PBEsol calculations in SIESTA give the volume per atom and formation energy shown below for 13 crystals that contain germanium.

```
crystal,volume per atom (Å³),formation energy (eV/atom)
Ba3GeO (Pm-3m),30.23,-1.494
LaPd2Ge3 (P6/mmm),18.77,-0.628
ScGeBiTe4 (I-4m2),30.85,-0.413
WSiGe (Cm),14.26,-0.190
Pd4SiGe3 (Pm),15.71,-0.509
Cd3GeS4 (R3m),19.89,-0.546
HgGeTeS (P4/mmm),23.51,-0.212
RhGe (Pnma),15.03,-0.520
Si6Ge2PbC5 (R3m),14.47,0.399
Ge3SnSe4 (C2/m),23.37,-0.337
GeBi2Te4 (R-3m),30.98,-0.036
Ge7C (P-43m),20.25,0.312
SiGe2Pb (Cm),26.57,0.234
```

Sorting by the formation energy gives no clear trend in the volume per atom. Values of formation energy run from −1.494 eV/atom (Ba3GeO) up to 0.399 eV/atom (Si6Ge2PbC5).